Gallium-doped crystals and their maximum gap near the Fermi level, distance to the site's neighbours and change in volume per atom

Calculations with GPAW 26.7.0 at the PBEsol level furnish the maximum gap near the Fermi level, distance to the site's neighbours and change in volume per atom of the 8 gallium-doped crystals collected in the following table.

| crystal | crystal structure | defect | max. gap near the Fermi level (eV) | mean distance to neighbours (Å) | change in volume (%) |
|---|---|---|---|---|---|
| PbF2 | Pnma | Ga-doped, cell of 24 atoms | 2.335 | 2.384 | −2.30 |
| SiGe2 | C2/m | Ga-doped, +0.5% biaxial strain in the (001) plane, cell of 36 atoms | 0.341 | 2.433 | −0.06 |
| ZnCd2Te3 | P3m1 | Ga-doped, cell of 24 atoms | 0.508 | 2.729 | −0.09 |
| SiC | Amm2 | Ga-doped, +3% biaxial strain in the (001) plane, cell of 32 atoms | 0.428 | 2.112 | 0.84 |
| Si7Ge | P2_1/m | Ga-doped, cell of 32 atoms | 0.205 | 2.403 | 0.53 |
| MgCd4Te2Se3 | Cm | Ga-doped, cell of 30 atoms | 0.528 | 2.605 | −0.18 |
| CrCuSnS4 | Imma | Ga-doped, cell of 28 atoms | 0.454 | 2.450 | −1.81 |
| SnC | zinc blende | Ga-doped, cell of 32 atoms | 0.879 | 2.090 | −1.23 |

The extremes of change in volume per atom are found in Ga-doped SiC (0.84 %) and Ga-doped PbF2 (−2.30 %). In most cases, the crystal with the larger maximum gap near the Fermi level of a given pair is the one with the smaller change in volume per atom. The tendency does not hold for Ga-doped MgCd4Te2Se3 and Ga-doped CrCuSnS4. Although the maximum gap near the Fermi level of Ga-doped MgCd4Te2Se3 is larger (0.528 eV as against 0.454 eV), its change in volume per atom of −0.18 % is larger than the −1.81 % of Ga-doped CrCuSnS4. Those crystals that contain silicon, 3 in number, average 0.44 % in change in volume per atom, whereas the rest average −1.12 %.